For 9 crystals of space group Fd-3m, the band gap, lattice parameter a and density were calculated with WC using GPAW, and the table gives the results. Calculations with WC usually underestimate band gaps relative to measurement.

| crystal | band gap (eV) | a (Å) | density (g/cm³) |
|---|---|---|---|
| CsAlSe2 | 0.5 | 10.706 | 3.4 |
| Y2Hf2O7 | 3.0 | 10.409 | 7.6 |
| HfS2 | 0.4 | 10.226 | 6.0 |
| CsAlS2 | 1.8 | 10.131 | 2.9 |
| WS2 | 0.0 | 9.321 | 8.1 |
| Co3S4 | 0.0 | 9.187 | 5.2 |
| Zr3N4 | 0.5 | 9.068 | 5.9 |
| Sn3N4 | 0.5 | 9.028 | 7.4 |
| CsAlO2 | 4.3 | 8.143 | 4.7 |

The largest lattice parameter a in the table belongs to CsAlSe2, at 10.706 Å, and the smallest to CsAlO2, at 8.143 Å. In this table, the lattice parameter a and the band gap show no clear relation.